This table covers density of states near the Fermi level and work function for 13 films that contain tin. The numbers come from calculations. They were run in GPAW with PBEsol.

| crystal | crystal structure | film | DOS within 0.2 eV of the Fermi level (states/eV per atom) | work function (eV) |
|---|---|---|---|---|
| Si13Sn2C5(11-20) | – | 8 Å, Sn at the surface | 0.27 | 4.127 |
| Cu3Sn(0001) | – | 8 Å, Sn at the surface | 0.28 | 4.537 |
| GeSn3C2(11-20) | P3m1 | 5.7 Å | 0.34 | 4.309 |
| Ge4Sn3Pb(100) | – | 11 Å, Pb at the surface | 0.39 | 3.945 |
| RbSn3(0001) | – | 8 Å, Rb at the surface | 0.40 | 2.257 |
| Ag2Pd3Sn(010) | C2/m | 8.3 Å | 0.42 | 4.687 |
| LuAuSn(110) | half-Heusler | 9.3 Å | 0.44 | 4.049 |
| CdSnAs2(11-20) | R-3m | 8.0 Å | 0.45 | 4.689 |
| Ge3Sn4(001) | C2/m | 18.4 Å | 0.47 | 4.243 |
| Ga10Sn3C2(0001) | – | 12 Å, Sn at the surface | 0.48 | 4.775 |
| In3Au2Sn(11-20) | R3m | 4.6 Å | 0.49 | 4.308 |
| Sn2Sb3(11-20) | – | 11 Å, Sn at the surface | 0.58 | 4.104 |
| NiSnSb2(11-20) | R3m | 6.3 Å | 0.70 | 4.452 |

Sort the crystals by work function. The density of states near the Fermi level then shows no clear order. Cu3Sn(0001) and NiSnSb2(11-20) have nearly the same work function: 4.537 eV and 4.452 eV. Their density of states near the Fermi level differs clearly: 0.28 states/eV per atom and 0.70 states/eV per atom.